Electron affinity, mean nearest-neighbour distance and minimum direct gap of films that contain nitrogen

Listed below are the electron affinity, mean nearest-neighbour distance and minimum direct gap of 12 films that contain nitrogen. The values were calculated with the unnamed code at the r2SCAN+D3(BJ)-ATM level.

```
crystal         crystal structure    film  electron affinity (eV)  mean nearest-neighbour distance (Å)  minimum direct gap (eV)
InN(10-10)               wurtzite  15.3 Å                     4.9                                 2.12                      0.3
ScInN2(110)                P4/mmm   4.6 Å                     3.5                                 2.19                      0.9
SiGeN2O(001)                 P2_1   9.6 Å                     3.5                                 1.69                      3.4
Al2GaInN4(100)                I-4   4.6 Å                     3.4                                 1.80                      1.2
ScN(001)                rock salt  15.8 Å                     3.4                                 2.21                      0.3
MgGeN2(100)                Pna2_1  11.0 Å                     3.2                                 1.86                      1.8
ZnAlNO(100)                Pca2_1   5.5 Å                     3.1                                 1.78                      2.6
Y2ScInN4(010)                C2/m   5.0 Å                     3.0                                 2.19                      0.4
Sc3AlN4(11-20)               R-3m   7.7 Å                     2.9                                 2.07                      0.6
Hf2CN4(10-11)               P-3m1  11.3 Å                     2.7                                 1.71                      3.2
ScAlN2(110)                P4/mmm  19.3 Å                     2.3                                 2.10                      1.4
Ca2NCl(11-20)                R-3m   7.2 Å                     1.4                                 2.40                      1.6
```

A larger mean nearest-neighbour distance is generally accompanied by a smaller minimum direct gap, although the trend is not strict. This tendency is not followed by Ca2NCl(11-20) and InN(10-10). Although the mean nearest-neighbour distance of Ca2NCl(11-20) is larger (2.40 Å against 2.12 Å), its minimum direct gap of 1.6 eV is larger than the 0.3 eV of InN(10-10). Among the crystals listed, Ca2NCl(11-20) exhibits the largest mean nearest-neighbour distance, at 2.40 Å, while SiGeN2O(001) exhibits the smallest, at 1.69 Å.